The table lists the maximum zone-centre phonon frequency without LO shift, band gap and c-axis lattice thermal conductivity at 300 K of 6 crystals that contain phosphorus, calculated with r2SCAN in the unnamed code.

\begin{tabular}{lrrrr}
\hline
crystal & structure & max. phonon at Γ, no LO shift (cm⁻¹) & band gap (eV) & c-axis lattice thermal conductivity at 300 K (W/(m K)) \\
\hline
AlGa3P4 & R3m & 455 & 1.9 & 42 \\
In3AsP2 & P-4m2 & 326 & 0.7 & 27 \\
Al2Ga4Sb3P3 & P3m1 & 429 & 0.0 & 11 \\
AlP & wurtzite & 438 & 2.3 & 91 \\
Ga3SbAsP & P3m1 & 351 & 0.0 & 19 \\
Al2Ga3P5 & R3m & 472 & 1.9 & 33 \\
\hline
\end{tabular}

Crystals with a higher c-axis lattice thermal conductivity at 300 K mostly have a larger band gap as well.